## The band gap and mean nearest-neighbour distance of crystals of three elements

Calculations with rev-vdW-DF2 in CP2K yield the band gap and mean nearest-neighbour distance of the 10 crystals of three elements in the table.

| crystal | structure | band gap (eV) | mean nearest-neighbour distance (Å) |
|---|---|---|---|
| Bi2TeSe2 | R-3m | 0.402 | 3.000 |
| NbV4Si3 | I4/mcm | 0.000 | 2.458 |
| KSnP | P6_3mc | 0.714 | 2.857 |
| AlBN2 | P-62m | 2.598 | 1.558 |
| Zn3CdS4 | P-43m | 1.546 | 2.386 |
| TaSnS4 | P2/m | 0.000 | 2.494 |
| FeCoSi4 | R-3m | 0.000 | 2.325 |
| CaPbS2 | P4/mmm | 0.709 | 2.940 |
| In2PN | P-6m2 | 0.000 | 2.349 |
| SnSeS | R3m | 0.376 | 2.672 |

The values of mean nearest-neighbour distance and band gap in the table appear unrelated. The mean nearest-neighbour distance hardly separates Zn3CdS4 from In2PN, at 2.386 Å and 2.349 Å, while the band gap does, at 1.546 eV and 0.000 eV.